Calculations with SevenNet-0+D3(BJ) in SevenNet gave the defect formation energy and maximum shift of a host atom of the 8 lithium interstitials in this table.

```
crystal	crystal structure	defect	defect formation energy (eV)	max. shift of a host atom (Å)
SbI3	P-31m	Li interstitial, cell of 25 atoms	-2.410	0.04
Bi2Te3	R-3m	Li interstitial, +1% biaxial strain in the (0001) plane, cell of 36 atoms	-1.215	0.19
HfO2	P2_1/c	Li interstitial, cell of 25 atoms	0.745	0.18
Sb2SeSI2	Pmn2_1	Li interstitial, cell of 25 atoms	-1.798	0.18
Ga3AlAs4	Pm	Li interstitial, cell of 33 atoms	-0.752	0.06
Mg2Zn5O7	R3m	Li interstitial, cell of 43 atoms	-0.550	0.18
TiSiN2O	Cc	Li interstitial, cell of 31 atoms	-1.542	0.27
Si2GeO6	C2	Li interstitial, cell of 37 atoms	-1.270	0.17
```

At 0.27 Å, the maximum shift of a host atom of the Li interstitial in TiSiN2O is the largest. At 0.04 Å, that of the Li interstitial in SbI3 is the smallest. The maximum shift of a host atom gives no clear guide to the defect formation energy here. The 4 crystals that contain oxygen have a mean maximum shift of a host atom of 0.20 Å, the others one of 0.12 Å. Each defect is neutral, and its energy is taken for atoms exchanged with the pure elements.